# Mean nearest-neighbour distance, work function and density of states near the Fermi level of films that contain silver

Below are 11 films that contain silver with their mean nearest-neighbour distance, work function and density of states near the Fermi level. The values come from PBE calculations run in SIESTA 5.4.2.

<table>
<tr><th>crystal</th><th>crystal structure</th><th>film</th><th>mean nearest-neighbour distance (Å)</th><th>work function (eV)</th><th>DOS within 0.2 eV of the Fermi level (states/eV per atom)</th></tr>
<tr><td>AgIrRu2(110)</td><td>–</td><td>8 Å, Ag at the surface</td><td>2.630</td><td>4.66</td><td>1.3</td></tr>
<tr><td>NiAg(11-20)</td><td>WC type</td><td>5.5 Å</td><td>2.489</td><td>4.00</td><td>1.3</td></tr>
<tr><td>Ag2Pt4Mo3(001)</td><td>–</td><td>12 Å, Ag at the surface</td><td>2.725</td><td>4.29</td><td>0.8</td></tr>
<tr><td>Li2Ag(11-20)</td><td>R3m</td><td>4.4 Å</td><td>2.663</td><td>2.45</td><td>0.4</td></tr>
<tr><td>CuAgSb(100)</td><td>–</td><td>8 Å, Ag at the surface</td><td>2.684</td><td>4.21</td><td>0.4</td></tr>
<tr><td>Al2CuAg(110)</td><td>–</td><td>8 Å, Ag at the surface</td><td>2.633</td><td>4.12</td><td>0.4</td></tr>
<tr><td>AlAg(11-20)</td><td>WC type</td><td>7.4 Å</td><td>2.738</td><td>4.03</td><td>0.3</td></tr>
<tr><td>LiAg(110)</td><td>CsCl type</td><td>9.0 Å</td><td>2.712</td><td>3.29</td><td>0.3</td></tr>
<tr><td>AgAu(11-20)</td><td>–</td><td>9 Å, Ag at the surface</td><td>2.856</td><td>4.38</td><td>0.3</td></tr>
<tr><td>Ag3Sn(100)</td><td>Pmmn</td><td>7.3 Å</td><td>2.988</td><td>4.28</td><td>0.3</td></tr>
<tr><td>MgAg2Au3(11-20)</td><td>–</td><td>9 Å, Mg at the surface</td><td>2.851</td><td>3.53</td><td>0.3</td></tr>
</table>

- At one end of the mean nearest-neighbour distance column stands Ag3Sn(100) with 2.988 Å. At the other end stands NiAg(11-20) with 2.489 Å.
- The density of states near the Fermi level mostly runs against the mean nearest-neighbour distance. A larger mean nearest-neighbour distance usually comes with a lower density of states near the Fermi level.
- Not every crystal fits. Ag2Pt4Mo3(001) has the larger mean nearest-neighbour distance (2.725 Å, against 2.663 Å for Li2Ag(11-20)) but the higher density of states near the Fermi level (0.8 states/eV per atom, against 0.4 states/eV per atom).
- The mean nearest-neighbour distance alone does not settle the density of states near the Fermi level. AgIrRu2(110) and Al2CuAg(110) are close in mean nearest-neighbour distance (2.630 Å, 2.633 Å) yet differ clearly in density of states near the Fermi level (1.3 states/eV per atom, 0.4 states/eV per atom).